The volume per atom, longitudinal speed of sound, elastic constant C11 and elastic constant C12 shown here for 11 crystals of three elements are calculated values. The chgnet package was used, with CHGNet 0.3.0 as the method.

| crystal | structure | volume per atom (Å³) | longitudinal speed of sound (km/s) | C11 (GPa) | C12 (GPa) |
|---|---|---|---|---|---|
| In6MoO12 | R-3 | 12.8 | 5.3 | 185.9 | 116 |
| Ga2MoO6 | P4_2/mnm | 10.8 | 6.4 | 184.2 | 119 |
| Fe3TeO6 | R3 | 11.8 | 5.1 | 175.4 | 129 |
| ScNiBi | half-Heusler | 20.5 | 3.6 | 114.5 | 78 |
| ZnCd3S4 | P-43m | 24.7 | 3.9 | 63.3 | 48 |
| Ga4As3P | P-43m | 22.9 | 3.6 | 61.2 | 48 |
| CsSnF3 | cubic perovskite | 21.6 | 3.0 | 58.9 | 14 |
| BaCd2P2 | P-3m1 | 26.4 | 3.0 | 54.3 | 32 |
| ZnCd3Se4 | P-43m | 28.2 | 3.2 | 54.1 | 44 |
| ZnCd3Te4 | P-43m | 34.5 | 2.6 | 37.5 | 32 |
| K2NiF6 | Fm-3m | 15.4 | 3.5 | 36.7 | 16 |

In general, the elastic constant C12 is higher where the longitudinal speed of sound is higher. This does not hold for every pair. ZnCd3S4 has a higher longitudinal speed of sound than ScNiBi (3.9 km/s against 3.6 km/s), but a lower elastic constant C12 (48 GPa against 78 GPa). The highest elastic constant C12 in the table is found for Fe3TeO6 (129 GPa), the lowest for CsSnF3 (14 GPa).